Crystals that contain tantalum, with computed Young's modulus and volume per atom

The following values of Young's modulus and volume per atom were computed for 6 crystals that contain tantalum. All calculations were performed with LDA in SIESTA. LDA usually gives volumes slightly smaller than measured, and so densities slightly too high.

```
crystal           Young's modulus (GPa)  volume per atom (Å³)
Ta2VN3 (R32)                      639.2                  9.76
TaFe (CsCl type)                  193.9                 13.46
TaPd (P4/nmm)                     191.2                 15.68
Ta3W5 (Pmmm)                      315.5                 15.98
HfTaSe4 (P2/m)                     87.5                 21.76
TaSnSe4 (P2/m)                     61.5                 23.88
```

At one end of the range lies Ta2VN3, whose Young's modulus of 639.2 GPa is the highest in the table. At the other end lies TaSnSe4, with 61.5 GPa. The volume per atom and the Young's modulus are seen to move in opposite directions in most cases, so that crystals with a larger volume per atom tend to show a lower Young's modulus. If Ta3W5 is compared with TaFe, the tendency is seen to be reversed. The volume per atom of Ta3W5 (15.98 Å³) is larger than that of TaFe (13.46 Å³), whereas its Young's modulus (315.5 GPa) is higher than that of TaFe (193.9 GPa).